For 12 sheets that contain bismuth, the table gives the electron affinity, ionisation energy and minimum direct gap as PBE0@PBE calculations in GPAW 26.7.0 yield them. The crystal structures rest on a relaxation with PBE, carried out before the present calculations.

```
crystal	electron affinity (eV)	ionisation energy (eV)	minimum direct gap (eV)
Bi2S3	4.90	7.21	2.66
Bi4Te3Se3	4.36	6.30	2.36
GaBiTe2Se	3.90	6.16	2.35
Bi4Te2Se3S	4.48	6.35	2.19
Bi4Se3O3	4.63	6.49	2.10
Bi2Sb4Te3Se6	4.41	6.11	2.00
BiSb5S9	4.77	6.52	1.91
BiAsTe2Se	4.07	5.60	1.90
BiSb5Te9	4.01	5.59	1.74
BiSb5Se9	4.60	6.11	1.74
Bi2As4Te3Se6	4.43	6.16	1.74
InBiTe2Se	4.55	5.97	1.43
```

The minimum direct gap and the ionisation energy mostly rise together in this table. Compare GaBiTe2Se with BiSb5S9: the minimum direct gap of GaBiTe2Se, 2.35 eV, exceeds that of BiSb5S9, 1.91 eV, yet the ionisation energy of GaBiTe2Se, 6.16 eV, is lower than the 6.52 eV of BiSb5S9. A further exception involves Bi4Te3Se3 and Bi4Se3O3. The minimum direct gap of Bi4Te3Se3 is larger than that of Bi4Se3O3 (2.36 eV versus 2.10 eV), but the ionisation energy of Bi4Te3Se3, at 6.30 eV, is lower than the 6.49 eV of Bi4Se3O3. The 3 crystals that contain sulfur have a mean ionisation energy of 6.69 eV, the others one of 6.05 eV.